**Table of volume per atom, density and density of states near the Fermi level for crystals that contain germanium**

For 13 crystals that contain germanium, the volume per atom, density and density of states near the Fermi level were calculated with revPBE, using GPAW, and are listed below. The column of mean atomic mass is derived from the formula alone.

```
crystal,volume per atom (Å³),mean atomic mass (u),density (g/cm³),DOS within 0.2 eV of the Fermi level (states/eV per atom)
Si3GeC2 (I-4m2),13.661,30,3.67,0.204
Si2GeC (R3m),15.732,35,3.72,0.220
Si4Ge3 (C2/m),20.309,47,3.86,0.333
Si2Ge2PbC (P3m1),21.451,70,5.43,0.072
Ge2C (P3m1),15.862,52,5.49,0.225
Ge3Sn4 (C2/m),26.027,99,6.31,0.481
GePb (zinc blende),34.068,140,6.82,0.195
YGe2Pb2 (P-3m1),29.823,130,7.22,0.368
TaGe (zinc blende),25.536,127,8.24,0.862
GePb3C2 (I-4m2),24.059,120,8.26,0.254
Ni2Ge (P6_3/mmc),12.132,63,8.67,0.644
PtGe (zinc blende),22.660,134,9.81,0.447
W2SiGe (P-6m2),15.755,117,12.34,0.338
```

In most cases, a higher mean atomic mass goes with a larger volume per atom. The tendency does not hold for PtGe compared with Ge3Sn4. Although the mean atomic mass of PtGe is higher, at 134 u against 99 u, its volume per atom of 22.660 Å³ is smaller than the 26.027 Å³ of Ge3Sn4. Of all entries, GePb has the largest volume per atom (34.068 Å³) and Ni2Ge the smallest volume per atom (12.132 Å³).